### On the maximum gap near the Fermi level and maximum atomic spin moment of point defects in crystals that contain hafnium

This table holds calculated maximum gap near the Fermi level and maximum atomic spin moment for 14 point defects in crystals that contain hafnium, obtained with r2SCAN in the unnamed code. Structural relaxation had been done separately, with PBE.

| crystal | crystal structure | defect | max. gap near the Fermi level (eV) | max. spin moment of an atom (μB) |
|---|---|---|---|---|
| Ba2SrHf3O9 | Cmmm | N-doped, cell of 30 atoms | 2.1 | 0.65 |
| HfSi5N8 | Pm | Bi-doped, cell of 42 atoms | 1.5 | 0.20 |
| Zr2HfTiO8 | Pm | Bi-doped, cell of 48 atoms | 2.0 | 0.19 |
| ZrHf3O8 | Amm2 | Hf vacancy (site 2 of 2), cell of 23 atoms | 3.3 | 0.73 |
| MgHfSi2O7 | C2 | Al-doped, cell of 33 atoms | 4.7 | 0.35 |
| ZrHfGe2O8 | I-4 | Bi-doped, cell of 24 atoms | 2.4 | 0.16 |
| ZrHfSiGeO8 | I-4 | Nb-doped, cell of 48 atoms | 2.6 | 0.58 |
| HfO2 | P2_1/c | W-doped, cell of 24 atoms | 2.4 | 0.89 |
| ZrHfTi2O8 | P2 | Cu interstitial, cell of 37 atoms | 1.2 | 0.14 |
| Hf2SiSnO8 | I-4m2 | Hf vacancy (4-fold site), cell of 47 atoms | 3.0 | 0.40 |
| Zr3HfO8 | Pmm2 | Nb-doped, cell of 48 atoms | 3.4 | 0.46 |
| HfGe5N8 | Pm | C-doped, cell of 28 atoms | 1.4 | 0.48 |
| HfTiO4 | Cm | Nb-doped, cell of 48 atoms | 3.3 | 0.16 |
| Hf3TiO8 | I-42m | Hf vacancy (8-fold site), cell of 23 atoms | 3.1 | 0.40 |

For maximum gap near the Fermi level, the extremes were Al-doped MgHfSi2O7 at 4.7 eV and the Cu interstitial in ZrHfTi2O8 at 1.2 eV. We saw no clear link between the maximum atomic spin moment and the maximum gap near the Fermi level of these crystals.